For 13 point defects in crystals that contain oxygen, the gap between filled and empty levels and substitution energy were calculated with r2SCAN+rVV10 using the unnamed plane-wave code, and the table gives the results.

```
crystal,crystal structure,defect,gap between filled and empty levels (eV),substitution energy (eV)
Y2O3,Ia-3,"Ba-doped, cell of 40 atoms",0.000,5.7
K2BrClO6,R3m,"I-doped, cell of 40 atoms",3.923,-1.3
CuSiO3,Pmma,"Li-doped, cell of 40 atoms",0.000,-1.8
ZnGaNO,Pca2_1,"As-doped, cell of 32 atoms",1.321,2.5
Zn3CdO4,Cm,"In-doped, cell of 32 atoms",0.000,0.3
Al2PbO4,Ama2,"Ga-doped, cell of 42 atoms",4.322,3.1
TiO2,I4_1/amd,"La-doped, cell of 30 atoms",0.000,3.8
In2O3,R-3c,"Zr-doped, cell of 30 atoms",0.000,-4.0
Mg2GeO4,spinel,"Cd-doped, cell of 56 atoms",3.568,4.3
PbO2,Pbcn,"F-doped, cell of 24 atoms",0.000,-2.0
WO3,P4/nmm,"As-doped, cell of 32 atoms",0.000,7.0
Sc2O3,C2/m,"Se-doped, cell of 45 atoms",2.953,5.8
LiNbO2,P6_3/mmc,"Se-doped, cell of 32 atoms",1.717,5.4
```

Across the table, the substitution energy says little about the gap between filled and empty levels. The highest substitution energy in the table belongs to As-doped WO3, at 7.0 eV, and the lowest to Zr-doped In2O3, at -4.0 eV. Defect energies are for neutral defects and for atoms exchanged with the pure elements.